Screening of films with (110) faces by density of states near the Fermi level and net spin moment per atom

This table brings together the density of states near the Fermi level and net spin moment per atom of 14 films with (110) faces. The numbers come from calculations with LDA (VWN) in FLEUR MaX-R8.1. The geometries used here come from an earlier relaxation with PBEsol.

```
crystal       crystal structure                    film  DOS within 0.2 eV of the Fermi level (states/eV per atom)  net moment per atom (μB)
BeCo(110)             CsCl type                  14.5 Å                                                        1.0                      0.22
AlFe(110)             CsCl type                  10.1 Å                                                        1.0                      0.57
MnRh2Re(110)                  –  8 Å, Re at the surface                                                        1.3                      0.64
CoNiPt2(110)               Pmmm                   8.6 Å                                                        1.3                      0.81
FeRu2Pb(110)            Heusler                  11.0 Å                                                        1.1                      0.92
FeCoB(110)                 Fmmm                   7.1 Å                                                        0.8                      0.97
FeNi2Pt(110)               Pmmm                   8.4 Å                                                        1.2                      1.11
CoNi(110)                P4/mmm                   3.5 Å                                                        1.7                      1.23
FeCu(110)                P4/mmm                   3.5 Å                                                        1.1                      1.42
MnZn(110)             CsCl type                  10.4 Å                                                        0.8                      1.52
FePt(110)                P4/mmm                   7.6 Å                                                        1.1                      1.63
FeCo3(110)                 Pmmm                   8.0 Å                                                        1.1                      1.85
MnRh(110)                     –  8 Å, Mn at the surface                                                        1.1                      1.95
MnPd(110)             CsCl type                   8.7 Å                                                        0.6                      2.22
```

At the top of the range, the net spin moment per atom of MnPd(110) is largest, at 2.22 μB. At the bottom sits BeCo(110), with 0.22 μB. There is no clear link between the density of states near the Fermi level and the net spin moment per atom in these results. The 4 crystals that contain manganese have a mean net spin moment per atom of 1.58 μB, compared with 1.07 μB for the rest.